**A table of maximum atomic spin moment and volume per atom for crystals that contain zirconium**

For 14 crystals that contain zirconium, we calculate the maximum atomic spin moment and volume per atom with PBE, running the calculations in VASP 6.6.1, and collect the results in the table below. The mean atomic mass does not come from the calculations. It follows directly from the chemical formula.

| crystal | structure | mean atomic mass (u) | max. spin moment of an atom (μB) | volume per atom (Å³) |
|---|---|---|---|---|
| ZrTi2Cr2N5 | R3m | 36.1 | 2.31 | 9.77 |
| ZrMnAs | Pnma | 73.7 | 2.25 | 16.08 |
| ZrTiFeCo3 | P-3m1 | 62.0 | 1.92 | 13.19 |
| Zr2Fe3Ni | P6_3/mmc | 68.1 | 1.68 | 14.17 |
| YZr2Co13C2 | P6/mmm | 59.0 | 1.50 | 12.09 |
| Zr2Cr2Fe2Si5 | Ibam | 49.0 | 1.49 | 13.59 |
| ZrMnMo | Amm2 | 80.7 | 1.34 | 16.46 |
| Zr2Mn3Si | Ama2 | 62.6 | 1.33 | 14.59 |
| Zr2Nb2Mn3Cr5 | P6_3/mmc | 66.1 | 1.19 | 14.34 |
| ZrHfNb2VN5 | Imm2 | 57.7 | 1.16 | 10.93 |
| Zr9CoW3Mo | P6_3/mmc | 109.1 | 0.00 | 20.27 |
| Zr3Ga3Ni2Pt | P-62c | 88.4 | 0.00 | 16.58 |
| Zr3TaCr2 | Fd-3m | 93.1 | 0.00 | 18.48 |
| Zr3V2Si3 | Cmcm | 57.5 | 0.00 | 16.99 |

Sort the crystals by maximum atomic spin moment, and their volumes per atom mostly run the other way. Compare ZrMnAs with ZrHfNb2VN5. The maximum atomic spin moment is larger for ZrMnAs, 2.25 μB against 1.16 μB, and still the volume per atom of ZrMnAs is larger: 16.08 Å³ against 10.93 Å³.

PBE typically overestimates volumes a little, so its densities fall slightly below measured values.